# Minimum direct gaps in crystals that contain sulfur

Using VASP and the mBJ method, we computed the minimum direct gaps for 14 crystals that contain sulfur, and the table gathers them in one place. The atomic positions and cell shapes come from an earlier relaxation with LDA, a different method from the one used for the values themselves. The mean atomic mass in the table is not a result of the calculations. It follows directly from the chemical formula.

| crystal | structure | minimum direct gap (eV) | mean atomic mass (u) |
|---|---|---|---|
| MgZn2S3 | Imm2 | 4.26 | 41.87 |
| LiAlS2 | R-3m | 4.08 | 24.51 |
| MgZn4S5 | R3m | 3.95 | 44.61 |
| Zn4CdS5 | I-4m2 | 3.46 | 53.42 |
| Zn8SeS7 | P3m1 | 3.30 | 51.65 |
| CdZnS2 | P-4m2 | 3.13 | 60.48 |
| Zn5Se2S3 | R3m | 3.12 | 58.10 |
| SiGeSe2S2 | C2 | 2.38 | 53.80 |
| Cd4Se3S | Cm | 2.20 | 89.83 |
| Cs2Zn3SN2 | P6/mmm | 1.80 | 65.25 |
| ZrS2 | P4_2/nmc | 1.42 | 51.78 |
| ZrHf2TiS8 | P-42m | 1.20 | 62.71 |
| Cd2Sn2Se3S | R3m | 0.94 | 91.40 |
| Hg3SeS2 | P3m1 | 0.34 | 124.14 |

The largest minimum direct gap belongs to MgZn2S3 (4.26 eV), while Hg3SeS2 has the smallest (0.34 eV). The minimum direct gap and the mean atomic mass are broadly linked in an inverse way, in that crystals with a larger minimum direct gap mostly show a lower mean atomic mass. Compare CdZnS2 and ZrS2: the minimum direct gap is larger for CdZnS2 (3.13 eV, against 1.42 eV), while the mean atomic mass is higher (60.48 u, against 51.78 u). The 7 crystals that contain zinc have a mean minimum direct gap of 3.29 eV, while the rest average 1.79 eV.